The table below lists the change in volume per atom, distance to the site's neighbours and density of states near the Fermi level of 13 point defects in crystals that contain selenium, as calculated with PBE+D3(BJ) in GPAW 26.7.0.

```
crystal      crystal structure                      defect  change in volume (%)  mean distance to neighbours (Å)  DOS within 0.4 eV of the Fermi level (states/eV per atom)
NbWSe2S2                 P-6m2                      25% Br                  0.37                             2.63                                                      0.233
NbW2MoSe8                 Pmm2   S-doped, cell of 24 atoms                 −0.69                             2.42                                                      0.281
Ta2Se                   P4/nmm  Br-doped, cell of 24 atoms                  3.44                             3.00                                                      0.589
GeSeS                    P-3m1  Hf-doped, cell of 24 atoms                  1.87                             2.54                                                      0.238
HfTeSe                    P3m1  Bi-doped, cell of 27 atoms                  0.75                             2.93                                                      0.297
TaSnSe4                   P2/m  Bi-doped, cell of 24 atoms                  1.14                             2.86                                                      0.332
TiSe2                CdI2 type  In-doped, cell of 27 atoms                  3.18                             2.70                                                      0.350
NbMoSeS3                  P3m1  Cl-doped, cell of 24 atoms                 −0.48                             2.52                                                      0.283
Sn2TeSeS2                 P3m1  In-doped, cell of 24 atoms                 −1.60                             2.69                                                      0.273
Ge5Se3S7                  P3m1  Te-doped, cell of 60 atoms                  0.58                             2.78                                                      0.167
TaW3Se8                   Pmm2                    6.25% Bi                  2.19                             2.97                                                      0.247
Nb2Mo2Se3S5               P3m1                    11.1% Sb                  0.17                             2.95                                                      0.415
NbWSeS3                   Pmm2                     16.7% P                 −0.71                             2.44                                                      0.495
```

The distance to the site's neighbours and the density of states near the Fermi level show no discernible correlation here. The density of states near the Fermi level is highest for Br-doped Ta2Se, at 0.589 states/eV per atom, and lowest for Te-doped Ge5Se3S7, at 0.167 states/eV per atom.